The 12 films with (010) faces in the table below were treated with PBE in GPAW, and their calculated surface energy and work function are listed.

| crystal | crystal structure | film | surface energy (J/m²) | work function (eV) |
|---|---|---|---|---|
| Sr2Si(010) | Pnma | 7.7 Å | 0.614 | 2.716 |
| Zr2NiP(010) | P2_1/m | 3.6 Å | 1.991 | 3.504 |
| Ta2NbCN2(010) | Amm2 | 9.2 Å | 3.162 | 4.514 |
| Al3Ga2(010) | C2/m | 10.3 Å | 0.766 | 4.062 |
| HfTiSi2(010) | Pmc2_1 | 10.3 Å | 2.331 | 3.935 |
| TiSi(010) | Pnma | 5.5 Å | 1.880 | 4.090 |
| SiGe2Pb(010) | Cm | 8.4 Å | 0.663 | 4.566 |
| NbMn(010) | Cmmm | 4.5 Å | 1.953 | 4.357 |
| CuAgS2(010) | P2_1/c | 4.7 Å | 0.365 | 5.952 |
| Cs2ZrAsP(010) | Immm | 10.7 Å | 0.228 | 2.833 |
| Al3Co2Ag2(010) | Cm | 4.3 Å | 1.599 | 4.172 |
| TaNb5P6(010) | Imm2 | 15.1 Å | 2.656 | 4.588 |

Ta2NbCN2(010) shows the highest surface energy (3.162 J/m²) and Cs2ZrAsP(010) the lowest (0.228 J/m²). The data show no consistent trend linking the work function to the surface energy. Averaged over the 3 crystals that contain niobium, the surface energy is 2.590 J/m². For the other crystals the mean is 1.160 J/m².